Listed below are 17 point defects in crystals that contain phosphorus with their density of states near the Fermi level and distance to the site's neighbours. These are calculated values, obtained with r2SCAN in the unnamed code.

```
crystal	crystal structure	defect	DOS within 0.4 eV of the Fermi level (states/eV per atom)	mean distance to neighbours (Å)
Al2Ga4PN5	P3m1	Sn-doped, cell of 48 atoms	0.061	2.1066
LiFeP	P4/nmm	Cu-doped, cell of 24 atoms	0.350	2.3044
TaNb3PN3	Pm	O-doped, cell of 32 atoms	0.136	2.3568
TaWMoP3	P3m1	C-doped, cell of 24 atoms	0.373	2.3616
Ni3P	I-4	O-doped, cell of 32 atoms	0.694	2.3626
Mo3P2C	R32	S-doped, cell of 24 atoms	0.432	2.4469
LaNi2P2	I4/mmm	25% S	0.651	2.4667
BaPtP	P2_13	As-doped, cell of 48 atoms	0.379	2.5074
NiMoP2	P6_3/mmc	Nb-doped, cell of 32 atoms	0.292	2.5695
TaNbP2	Cm	Hf-doped, cell of 36 atoms	0.212	2.5781
Nb4P3C	P3m1	5.56% S	0.455	2.6519
Sc7P3	P6_3mc	Nb-doped, cell of 40 atoms	0.799	2.6546
In2SbP	R3m	7.14% Cd	0.129	2.6997
MoP2	Cmc2_1	25% Ag	0.306	2.7279
Zr2As3P	Pm	25% Hf	0.153	2.8142
GaPt5P	P4/mmm	Ag-doped, cell of 28 atoms	0.321	2.8407
Pd5SnP	P4/mmm	In-doped, cell of 28 atoms	0.345	2.8515
```

Of the crystals in the table, Nb-doped Sc7P3 has the highest density of states near the Fermi level, at 0.799 states/eV per atom, and Sn-doped Al2Ga4PN5 has the lowest density of states near the Fermi level, at 0.061 states/eV per atom. The density of states near the Fermi level does not follow the distance to the site's neighbours in any clear way here. Averaged over the 3 crystals that contain nickel, the density of states near the Fermi level is 0.546 states/eV per atom. For the remaining crystals it is 0.318 states/eV per atom.